**Point defects in crystals that contain cadmium: calculated defect formation energy and gap between filled and empty levels**

We calculated the defect formation energy and gap between filled and empty levels of 10 point defects in crystals that contain cadmium with PBEsol, using Quantum ESPRESSO, and collect the results in the table below.

```
crystal     crystal structure                                                                                       defect  defect formation energy (eV)  gap between filled and empty levels (eV)
MgCdSn2O6                  R3                                                   Sn vacancy (site 2 of 2), cell of 39 atoms                         10.91                                      0.00
Cd2SeS                    R3m                                          Cd vacancy (next to 1 S and 3 Se), cell of 27 atoms                          3.32                                      0.00
Cd2HgS3                 I-4m2                    S-on-Hg antisite, +1% biaxial strain in the (001) plane, cell of 30 atoms                          2.20                                      0.57
HgCdTe2                   R3m                                                   Hg vacancy (site 1 of 2), cell of 31 atoms                          1.51                                      0.00
AlInCdO4                 Imma                                                            Al interstitial, cell of 29 atoms                          0.89                                      0.00
ZnCdW2O8                   P2                                                             H interstitial, cell of 25 atoms                          0.85                                      0.23
Zn2CdHgS4                P3m1  Cd-on-Zn antisite (site 1 of 2), +2.4% biaxial strain in the (0001) plane, cell of 32 atoms                          0.18                                      0.65
ZnCd2Te2S                P3m1                                                          Cd-on-Zn antisite, cell of 24 atoms                          0.13                                      0.21
Zn3Cd3Se5S               P3m1                                             S-on-Se antisite (site 2 of 5), cell of 36 atoms                         -0.28                                      0.59
MgCdSe2                 I-42d                                                          Mg-on-Cd antisite, cell of 32 atoms                         -1.31                                      1.56
```

A higher defect formation energy is, for most of the crystals, accompanied by a smaller gap between filled and empty levels. This trend is not without exceptions. The S-on-Hg antisite in Cd2HgS3 has a higher defect formation energy than the Al interstitial in AlInCdO4 (2.20 eV against 0.89 eV), yet its gap between filled and empty levels is larger (0.57 eV against 0.00 eV). A mean gap between filled and empty levels of 0.72 eV is found for the 3 crystals that contain selenium, and one of 0.24 eV for all others. All defects considered are neutral, with energies given for atoms exchanged with the pure elements.